Here we list mean nearest-neighbour distance and density for 8 crystals that contain indium. The calculations used PBEsol and were run in VASP 6.6.1. Mean atomic mass comes from the chemical formula, not from the calculations.

```
crystal        structure  mean atomic mass (u)  mean nearest-neighbour distance (Å)  density (g/cm³)
HfIn           CsCl type                146.66                               3.0139             11.6
Nb6InCd             Pm-3                 98.08                               2.6929              9.0
Al3In3As4N2         P3m1                 62.76                               2.2846              5.0
LaInPt             P-62m                149.60                               2.9267             10.7
InAgSeS              R3m                 83.43                               2.7081              6.8
Sc2AlGa4InAs8         Pm                 69.37                               2.4854              4.6
Al4In4SbAs3P4         Cm                 64.85                               2.4526              4.3
Ga2In2TeSe3         Fmm2                 91.70                               2.6522              5.9
```

In most cases, the mean nearest-neighbour distance is larger where the density is higher. This is a tendency, not a rule. The trend does not hold for Nb6InCd and InAgSeS. Density: 9.0 g/cm³ for Nb6InCd, 6.8 g/cm³ for InAgSeS. Mean nearest-neighbour distance: 2.6929 Å for Nb6InCd, 2.7081 Å for InAgSeS. So Nb6InCd has the higher density, but its mean nearest-neighbour distance is smaller. The largest mean nearest-neighbour distance belongs to HfIn (3.0139 Å). The smallest mean nearest-neighbour distance belongs to Al3In3As4N2 (2.2846 Å).